**The shear modulus and maximum zone-centre phonon frequency without LO shift of crystals that contain tin**

We calculated the shear modulus and maximum zone-centre phonon frequency without LO shift of 12 crystals that contain tin using vdW-DF-cx as implemented in SIESTA 5.4.2. The table below collects the values.

| crystal | structure | shear modulus (GPa) | max. phonon at Γ, no LO shift (cm⁻¹) |
|---|---|---|---|
| GeSnPb2 | P-4m2 | 14.7 | 177 |
| LiMgPdSn | F-43m | 38.5 | 354 |
| LiMgPtSn | F-43m | 42.3 | 349 |
| HfSnC2 | P-4m2 | 47.0 | 654 |
| Li2SnPb | P4/mmm | 14.5 | 305 |
| Ni2AgSn | Heusler | 36.2 | 207 |
| KLaSn2O6 | P4/mmm | 84.4 | 726 |
| CdSn2Se2S | P3m1 | 26.8 | 206 |
| LiMgAuSn | F-43m | 17.7 | 310 |
| GeSn | zinc blende | 30.2 | 233 |
| SnO2 | fluorite | 58.4 | 518 |
| Mg2Sn | antifluorite | 29.6 | 231 |

At one end of the range was KLaSn2O6, with a maximum zone-centre phonon frequency without LO shift of 726 cm⁻¹. At the other was GeSnPb2, with 177 cm⁻¹. Broadly, the crystals with the higher shear moduli were also those with the higher maximum zone-centre phonon frequencies without LO shift.

One exception was Ni2AgSn compared with LiMgAuSn. Its shear modulus was higher, at 36.2 GPa versus 17.7 GPa, but its maximum zone-centre phonon frequency without LO shift, at 207 cm⁻¹, was lower than the 310 cm⁻¹ of LiMgAuSn. The expected order also failed to hold for CdSn2Se2S and Li2SnPb. It was CdSn2Se2S that had the higher shear modulus, 26.8 GPa against 14.5 GPa, but the maximum zone-centre phonon frequency without LO shift of CdSn2Se2S was lower, 206 cm⁻¹ against 305 cm⁻¹ for Li2SnPb.